**Films with (010) faces: density of states near the Fermi level, work function and surface energy**

The table below lists the density of states near the Fermi level, work function and surface energy of 9 films with (010) faces. All values were calculated with r2SCAN in the unnamed code.

| crystal | crystal structure | film | DOS within 0.2 eV of the Fermi level (states/eV per atom) | work function (eV) | surface energy (J/m²) |
|---|---|---|---|---|---|
| HfNbO4(010) | Pmmn | 3.6 Å | 0.2 | 3.29 | 0.9 |
| TiW7(010) | Cmmm | 8.9 Å | 0.8 | 4.83 | 3.4 |
| Ti5Nb(010) | Cm | 4.3 Å | 1.5 | 3.43 | 2.1 |
| VCoSi(010) | Pnma | 7.0 Å | 1.1 | 4.79 | 3.2 |
| ZrTiNbN3(010) | Imm2 | 6.6 Å | 0.4 | 2.49 | 1.5 |
| Ta3CN2(010) | Cm | 4.4 Å | 0.8 | 4.28 | 3.3 |
| CoMo2S4(010) | C2/m | 8.0 Å | 0.4 | 4.98 | 1.0 |
| TaNbAl6(010) | C2/m | 3.8 Å | 0.7 | 4.29 | 2.2 |
| Ta2VC3(010) | Immm | 8.7 Å | 0.3 | 3.67 | 1.5 |

The surface energy ranges from 0.9 J/m² for HfNbO4(010) to 3.4 J/m² for TiW7(010). A higher surface energy usually goes together with a higher density of states near the Fermi level in this table. The tendency does not hold for TiW7(010) and Ti5Nb(010). Of the two, TiW7(010) has the higher surface energy, at 3.4 J/m² compared with 2.1 J/m². Its density of states near the Fermi level, however, is lower: 0.8 states/eV per atom compared with 1.5 states/eV per atom.